The table below lists the effective hole mass and effective electron mass of 9 crystals of space group R3m that contain tellurium, as calculated with r2SCAN in VASP. Unlike the other quantities, the mean atomic mass is not calculated but derived from the chemical formula.

```
crystal     mean atomic mass (u)  hole mass (mₑ)  electron mass (mₑ)
Zn4PbTe4Se                105.81             0.3               0.718
CdPbTe2                   143.70             0.5               0.432
CdGeTeS                    86.17             0.4               0.234
Mg2Cd3Te5                 102.38             0.3               0.130
MgZn4Te5                   92.38             0.3               0.125
ZnInPTe                    84.69             0.2               0.087
Zn4HgTe5                  110.01             0.2               0.083
ZnInSbTe                  107.39             0.1               0.059
ZnInAsTe                   95.68             0.3               0.050
```

The effective electron mass is largest for Zn4PbTe4Se, at 0.718 mₑ, and smallest for ZnInAsTe, at 0.050 mₑ. The effective electron mass and the effective hole mass rise together in most cases, though not in every pair of crystals. One departure concerns ZnInPTe and ZnInAsTe. With an effective electron mass of 0.087 mₑ, ZnInPTe exceeds ZnInAsTe (0.050 mₑ), while its effective hole mass, at 0.2 mₑ, is smaller than that of ZnInAsTe, at 0.3 mₑ. Of the crystals in the table, 3 contain indium. Their mean effective electron mass is 0.065 mₑ, while that of the remaining crystals is 0.287 mₑ.